The table below lists the elastic constant C33, transverse speed of sound and longitudinal speed of sound of 7 crystals of space group P6/mmm, as calculated with MACE-MPA-0 in MACE 0.3.16.

\begin{tabular}{lrrr}
\hline
crystal & C33 (GPa) & transverse speed of sound (km/s) & longitudinal speed of sound (km/s) \\
\hline
YMn6Si4Ge2 & 309 & 3.613 & 6.03 \\
MgCo6Sn6 & 266 & 2.326 & 4.59 \\
In2Ni3Au & 194 & 2.020 & 4.01 \\
In2Ni3Sb & 190 & 2.294 & 4.39 \\
LaAl3Pd2 & 168 & 2.731 & 4.95 \\
Li2LaAl3 & 111 & 3.493 & 5.71 \\
YGa2 & 80 & 2.968 & 4.91 \\
\hline
\end{tabular}

For most entries, a higher transverse speed of sound is accompanied by a higher longitudinal speed of sound. This does not hold for YGa2 and LaAl3Pd2. The transverse speed of sound of YGa2 is higher (2.968 km/s against 2.731 km/s), but its longitudinal speed of sound is lower (4.91 km/s against 4.95 km/s). The transverse speed of sound ranges from 2.020 km/s for In2Ni3Au to 3.613 km/s for YMn6Si4Ge2.